### A table of Young's modulus and maximum zone-centre phonon frequency without LO shift for crystals of four elements

Below are 14 crystals of four elements with their Young's modulus and maximum zone-centre phonon frequency without LO shift, each calculated with SevenNet-l3i5 using SevenNet.

| crystal | Young's modulus (GPa) | max. phonon at Γ, no LO shift (cm⁻¹) |
|---|---|---|
| NaLaTi2O6 (P4/mmm) | 222 | 752.45 |
| Li2NbBiO6 (R-3) | 164 | 723.62 |
| Ba2MgTeO6 (Fm-3m) | 176 | 682.09 |
| Mg2TiGeO6 (R3) | 206 | 676.16 |
| Ba2SrNb3O9 (P-3m1) | 195 | 580.76 |
| Nb2AlCo7Mo3 (R3m) | 203 | 373.56 |
| Ni3PdSi3Ge (Pm) | 112 | 366.41 |
| Mn2CdNi4Si (R-3m) | 95 | 344.02 |
| Co3PtSiGe3 (Pm) | 100 | 325.55 |
| TiCoAuMo (P4mm) | 98 | 265.36 |
| MnCoNi3Pd3 (P-4m2) | 175 | 261.59 |
| ZrCrAgSe4 (P2/m) | 35 | 254.85 |
| ZnNiAgPd (Cm) | 101 | 222.24 |
| CdHg2Te2Se (I-4m2) | 33 | 144.00 |

If you sort the crystals by maximum zone-centre phonon frequency without LO shift, the Young's modulus mostly increases along with it, though a few crystals break the pattern. The trend does not hold for Li2NbBiO6 and Nb2AlCo7Mo3. With 723.62 cm⁻¹ against 373.56 cm⁻¹, Li2NbBiO6 has the higher maximum zone-centre phonon frequency without LO shift, and still its Young's modulus, at 164 GPa, is lower than that of Nb2AlCo7Mo3, at 203 GPa. Crystals that contain oxygen, 5 in this table, average 193 GPa in Young's modulus, while the others average 106 GPa. The Young's modulus is highest for NaLaTi2O6, with 222 GPa, and lowest for CdHg2Te2Se, with 33 GPa.